This table contains calculated values of band gaps for 10 crystals of three elements. The calculations used HSEsol+SOC and were carried out in the unnamed code. Prior to these calculations, all structures were relaxed with PBEsol. The mean atomic mass is not a calculated result. It follows directly from the chemical formula.

| crystal | structure | band gap (eV) | mean atomic mass (u) |
|---|---|---|---|
| Ag2AuSn | P3m1 | 0.0 | 132.85 |
| AuPd2Sn | P3m1 | 0.0 | 132.13 |
| Ta3MoN2 | P3m1 | 0.0 | 111.14 |
| Cu2AuSn | P3m1 | 0.0 | 110.69 |
| CdPbO2 | P4/mmm | 0.0 | 87.90 |
| GaAlSb2 | P3m1 | 0.6 | 85.06 |
| In2AsP | P-4m2 | 0.7 | 83.88 |
| CaCdO2 | P4/mmm | 1.7 | 46.12 |
| GaAlP2 | P3m1 | 2.1 | 39.66 |
| ScAlN2 | R-3m | 1.8 | 24.99 |

On the whole, band gap decreases as mean atomic mass increases. Entries with a higher mean atomic mass mostly show a smaller band gap. Compare GaAlP2 (mean atomic mass 39.66 u, band gap 2.1 eV) with ScAlN2 (mean atomic mass 24.99 u, band gap 1.8 eV). Here the crystal with the higher mean atomic mass has the larger band gap. Mean band gap: 1.5 eV for the 3 crystals that contain aluminium, 0.3 eV for the remaining crystals.